This entry covers 10 crystals that contain nickel. Their volume per atom, net spin moment per atom and band gap on the k-point mesh come from PBE+U calculations run in VASP. Zero stands for any gap under 0.1 eV. Keep in mind that the mean atomic mass comes straight from the formula, not from the calculations.

\begin{tabular}{lrrrrr}
\hline
crystal & structure & volume per atom (Å³) & mean atomic mass (u) & net moment per atom (μB) & gap on the k-point mesh (eV) \\
\hline
Na2CoNiF7 & Imma & 12.8 & 26.96 & 0.18 & 1.23 \\
NaNiF3 & Pnma & 11.8 & 27.74 & 0.00 & 5.60 \\
NaMnNiO4 & Imma & 11.3 & 28.66 & 0.57 & 0.00 \\
Co5NiO8 & R3m & 9.6 & 34.38 & 0.07 & 1.94 \\
CsNa2Ni2F7 & I4/mmm & 14.2 & 35.77 & 0.00 & 5.32 \\
Nb2ZnNi3O9 & P3c1 & 11.1 & 38.08 & 0.00 & 2.74 \\
NiAs2O4 & P4\_2/mbc & 14.4 & 38.93 & 0.00 & 2.78 \\
Sr5NiSn3O12 & P31m & 14.8 & 49.76 & 0.10 & 2.01 \\
Gd2NiRuO6 & P2\_1/c & 11.9 & 57.03 & 0.00 & 0.00 \\
GdGaNi2Si2 & Cmcm & 15.4 & 66.75 & 1.20 & 0.00 \\
\hline
\end{tabular}

A larger band gap on the k-point mesh tends to come with a smaller net spin moment per atom in this table. It does not hold for Sr5NiSn3O12 and Gd2NiRuO6. Here the crystal with the larger band gap on the k-point mesh, Sr5NiSn3O12 (2.01 eV against 0.00 eV), is also the one whose net spin moment per atom is larger (0.10 μB against 0.00 μB). Calculations of this kind do not show whether all of these crystals can actually be made, and some of them exist only on paper.